This table holds longitudinal speed of sound and volume per atom for 7 crystals that contain cobalt. The values come from MACE-MPA-0 calculations run in MACE. The mean atomic mass is fixed by the chemical formula rather than computed.

| crystal | longitudinal speed of sound (km/s) | mean atomic mass (u) | volume per atom (Å³) |
|---|---|---|---|
| CaMg9FeCo (P-6m2) | 5.05 | 31 | 21.5 |
| Mn2FeCo (Pmm2) | 6.21 | 56 | 10.6 |
| FeCoNi6 (Pmm2) | 6.21 | 58 | 11.0 |
| Co2Cu (CdI2 type) | 5.74 | 60 | 11.3 |
| CoNiMo (I4mm) | 5.39 | 71 | 12.5 |
| CoPtSiGe (Pmc2_1) | 5.15 | 89 | 14.2 |
| Co3Ag3Sn2 (Pmm2) | 3.69 | 92 | 16.2 |

A close match in longitudinal speed of sound does not mean a close volume per atom: CaMg9FeCo (5.05 km/s, 21.5 Å³) and CoPtSiGe (5.15 km/s, 14.2 Å³) show this. Crystals with a higher longitudinal speed of sound mostly have a smaller volume per atom.

CaMg9FeCo and Co3Ag3Sn2 go against this. The longitudinal speed of sound is 5.05 km/s for CaMg9FeCo and 3.69 km/s for Co3Ag3Sn2, while the volume per atom is 21.5 Å³ for CaMg9FeCo and 16.2 Å³ for Co3Ag3Sn2, so CaMg9FeCo has the larger volume per atom despite its higher longitudinal speed of sound. For the 3 crystals that contain iron, the mean longitudinal speed of sound is 5.82 km/s. For all other crystals it is 4.99 km/s.